For 19 point defects in crystals that contain aluminium, the defect formation energy, outward shift of the neighbours and gap between filled and empty levels given below were calculated at the PBE level using VASP 6.6.1.

| crystal | crystal structure | defect | defect formation energy (eV) | mean outward shift of neighbours (Å) | gap between filled and empty levels (eV) |
|---|---|---|---|---|---|
| YAl2InN4 | P-42m | Al-on-Y antisite, cell of 32 atoms | −0.177 | −0.26 | 1.25 |
| Al3GaAs2P2 | Pm | As-on-P antisite (next to 3 Al and 1 Ga), cell of 32 atoms | 0.263 | 0.07 | 1.44 |
| GaAlP2 | R3m | P vacancy (next to 3 Al and 1 Ga), cell of 27 atoms | 4.092 | −0.18 | 0.03 |
| Al2AsP | P-4m2 | P vacancy, cell of 31 atoms | 4.311 | −0.18 | 0.00 |
| AlSb | zinc blende | Sb-on-Al antisite, cell of 32 atoms | 1.325 | 0.27 | 0.43 |
| Al3Ga2InN6 | Cm | In-on-Ga antisite (site 2 of 2), cell of 36 atoms | 1.324 | 0.15 | 1.95 |
| AlGa3P4 | Pmm2 | P-on-Ga antisite (site 2 of 2), cell of 32 atoms | 2.748 | 0.05 | 0.31 |
| AlInAsP | Pmm2 | As-on-In antisite, cell of 32 atoms | 1.632 | −0.01 | 0.42 |
| AlGa2InO6 | Cm | In-on-Ga antisite (6-fold site), cell of 30 atoms | 0.548 | 0.13 | 2.19 |
| Al2SbAs | R3m | Sb-on-As antisite, cell of 28 atoms | 0.523 | 0.15 | 0.55 |
| AlGa3Sb2As2 | Pmm2 | As-on-Ga antisite (site 3 of 3), cell of 32 atoms | 1.449 | 0.10 | 0.00 |
| Al5InN6 | Cm | N vacancy (site 5 of 6), cell of 35 atoms | 4.102 | −0.03 | 0.00 |
| Al4Sb2AsP | R3m | As-on-P antisite, cell of 32 atoms | 0.073 | 0.06 | 0.44 |
| Sc3AlInN5 | Imm2 | Sc vacancy (site 1 of 3), cell of 29 atoms | 8.396 | 0.18 | 0.00 |
| YScAlN3 | P3m1 | N vacancy (next to 3 Al and 3 Y), cell of 23 atoms | 3.044 | 0.07 | 0.00 |
| Al5AsP4 | I-4 | Al-on-As antisite, cell of 40 atoms | 3.933 | 0.11 | 0.24 |
| AlInSbAs | Pmm2 | Sb-on-Al antisite, cell of 32 atoms | 1.545 | 0.23 | 0.00 |
| AlGa2Sb3 | P3m1 | Sb vacancy (next to 3 Al and 1 Ga), cell of 23 atoms | 3.001 | −0.14 | 0.00 |
| Al2GaBN4 | Aem2 | B-on-Al antisite (site 1 of 2), cell of 32 atoms | 2.455 | −0.20 | 3.03 |

In terms of outward shift of the neighbours, the Sb-on-Al antisite in AlSb (0.27 Å) and the Al-on-Y antisite in YAl2InN4 (−0.26 Å) mark the two ends of the range. Comparing outward shift of the neighbours with defect formation energy across the table reveals no clear trend.